**Calculated change in volume per atom and distance to the site's neighbours for bismuth-doped crystals**

Entries: 8 bismuth-doped crystals. Columns: change in volume per atom and distance to the site's neighbours, as calculated with PET-OMat-S in UPET.

| crystal | crystal structure | defect | change in volume (%) | mean distance to neighbours (Å) |
|---|---|---|---|---|
| AuSb2 | Pa-3 | Bi-doped, cell of 24 atoms | 0.606 | 2.934 |
| Co3Sn2S2 | R-3m | Bi-doped, cell of 28 atoms | 1.336 | 2.800 |
| SiGeSn2 | R3m | Bi-doped, cell of 28 atoms | 1.409 | 2.782 |
| HfC | rock salt | Bi-doped, cell of 32 atoms | 1.958 | 2.438 |
| Si3Ge7 | R3m | Bi-doped, cell of 30 atoms | 3.331 | 2.739 |
| MoSi2 | P6_222 | Bi-doped, cell of 27 atoms | 4.250 | 2.776 |
| ZnWO4 | P2/c | Bi-doped, cell of 24 atoms | 6.503 | 2.316 |
| TiVO4 | P-42_1m | Bi-doped, cell of 24 atoms | 7.422 | 2.278 |

The distance to the site's neighbours tends to fall as the change in volume per atom rises, with some exceptions. Not every pair follows this. For Bi-doped MoSi2 the change in volume per atom is 4.250 %, for Bi-doped HfC it is 1.958 %, yet the distance to the site's neighbours of Bi-doped MoSi2, at 2.776 Å, is larger than the 2.438 Å of Bi-doped HfC. The distance to the site's neighbours is largest for Bi-doped AuSb2 and smallest for Bi-doped TiVO4, at 2.934 Å and 2.278 Å.